The formation energy, volume per atom and density of selected crystals of space group R-3m, as calculated

What follows is a table of formation energy, volume per atom and density for 8 crystals of space group R-3m, computed with the unnamed code at the r2SCAN level. The mean atomic mass in the table is not a result of the calculations but follows directly from the chemical formula.

| crystal | mean atomic mass (u) | formation energy (eV/atom) | volume per atom (Å³) | density (g/cm³) |
|---|---|---|---|---|
| NaLiCl2 | 25.21 | −2.07 | 19.34 | 2.2 |
| InP3 | 51.94 | −0.15 | 20.40 | 4.2 |
| CdCN2 | 38.11 | −0.05 | 13.21 | 4.8 |
| Y2ScGaN4 | 43.56 | −1.49 | 12.48 | 5.8 |
| TaNb3P4 | 72.95 | −0.65 | 16.21 | 7.5 |
| TaNb3N4 | 64.46 | −1.08 | 10.71 | 10.0 |
| LiCoIrSi | 71.54 | −0.51 | 11.05 | 10.8 |
| Ta5C2N3 | 97.08 | −0.92 | 10.88 | 14.8 |

A higher mean atomic mass mostly goes together with a higher density in this set, with some exceptions. Set against CdCN2, InP3 breaks the pattern: with 51.94 u its mean atomic mass is higher than the 38.11 u of CdCN2, but with 4.2 g/cm³ its density is lower than the 4.8 g/cm³ of CdCN2. Even with heavier atoms, InP3 ends up less dense than CdCN2, because its volume per atom of 20.40 Å³ exceeds the 13.21 Å³ of CdCN2 by enough to compensate. Since density is simply mean atomic mass over volume per atom, nothing else is needed to explain this. The density ranges from 2.2 g/cm³ for NaLiCl2 up to 14.8 g/cm³ for Ta5C2N3.